# Volume per atom and net spin moment per atom across crystals that contain titanium

For 15 crystals that contain titanium, the table gives the volume per atom and net spin moment per atom as PBE calculations in GPAW yield them.

| crystal | structure | volume per atom (Å³) | net moment per atom (μB) |
|---|---|---|---|
| TiCr3N4 | Pm-3m | 9.15 | 0.99 |
| Ti2CoNiO6 | R3 | 10.34 | 0.50 |
| TiFe2Mo | P4/mmm | 13.30 | 0.48 |
| TiCu | P4/mmm | 14.37 | 0.46 |
| TiNbCoRu | P4mm | 14.65 | 0.40 |
| Ti2Co3Ag | R-3m | 13.96 | 0.39 |
| TiTaNb2Co8 | P3m1 | 12.63 | 0.34 |
| Y2TiGe2 | P4/mbm | 21.87 | 0.34 |
| Ti4CuPd | P4/mmm | 18.39 | 0.28 |
| KTiS2 | R-3m | 21.09 | 0.24 |
| TiInAs2 | P3m1 | 27.04 | 0.21 |
| TiAl2Ru | Heusler | 14.75 | 0.12 |
| TiCoCu2 | Pmmm | 12.54 | 0.11 |
| TiCoGe | P-62m | 13.79 | 0.09 |
| Hf2TiTaO8 | P-4m2 | 10.89 | 0.05 |

In this set, the volume per atom does not follow the net spin moment per atom in any recognizable way.